This section collects the maximum shift of a host atom, maximum gap near the Fermi level and outward shift of the neighbours of 12 point defects in crystals that contain nitrogen. Every value was obtained from PBEsol calculations carried out in VASP 6.6.1.

\begin{tabular}{lrrrrr}
\hline
crystal & crystal structure & defect & max. shift of a host atom (Å) & max. gap near the Fermi level (eV) & mean outward shift of neighbours (Å) \\
\hline
Si5GeN8 & F-43m & Si vacancy (6-fold site), cell of 27 atoms & 0.216 & 2.475 & 0.161 \\
ScInN2 & R-3m & Sc vacancy, cell of 27 atoms & 0.173 & 2.232 & 0.172 \\
Mg2SiSnN4 & I-4 & Mg-on-Si antisite, cell of 32 atoms & 0.261 & 1.948 & 0.259 \\
HfSi2N4 & R3m & Si vacancy (3-fold site), cell of 27 atoms & 1.174 & 1.936 & 0.364 \\
InAlN2 & R-3m & In-on-Al antisite, cell of 28 atoms & 0.128 & 1.841 & 0.127 \\
Ga2B3N5 & Cm & N vacancy (site 5 of 5), cell of 29 atoms & 0.593 & 1.519 & 0.200 \\
Al2InN3 & P3m1 & N vacancy (site 1 of 6), cell of 35 atoms & 0.448 & 1.248 & -0.004 \\
Sc3AlIn2N6 & Cm & N vacancy (next to 4 In and 2 Sc), cell of 35 atoms & 0.099 & 0.781 & -0.001 \\
Hf5GeN8 & Pm & N vacancy (site 8 of 8), cell of 27 atoms & 0.133 & 0.731 & 0.013 \\
ScGaIn2N4 & P3m1 & Ga-on-Sc antisite, cell of 32 atoms & 0.093 & 0.536 & -0.090 \\
Sc3InN4 & Cmmm & N vacancy (next to 2 In and 4 Sc), cell of 31 atoms & 0.131 & 0.334 & 0.044 \\
Li3N & P6/mmm & N vacancy, cell of 31 atoms & 1.023 & 0.263 & 0.170 \\
\hline
\end{tabular}

The maximum shift of a host atom ranges from 0.093 Å for the Ga-on-Sc antisite in ScGaIn2N4 to 1.174 Å for the Si vacancy in HfSi2N4. The outward shift of the neighbours and the maximum shift of a host atom broadly rise together. Where the outward shift of the neighbours is larger, the maximum shift of a host atom is usually larger too. The trend does not hold for every pair. For the In-on-Al antisite in InAlN2 the outward shift of the neighbours is 0.127 Å, larger than the -0.004 Å of the N vacancy in Al2InN3, but the maximum shift of a host atom of the In-on-Al antisite in InAlN2 is 0.128 Å, which is smaller than the 0.448 Å found for the N vacancy in Al2InN3. Averaged over the 6 crystals that contain indium, the maximum shift of a host atom is 0.179 Å, compared with 0.567 Å for the others. The outward shift of the neighbours is nearly identical for the Sc vacancy in ScInN2 and the N vacancy in Li3N, at 0.172 Å and 0.170 Å, but their maximum shift of a host atom differs markedly, being 0.173 Å and 1.023 Å respectively.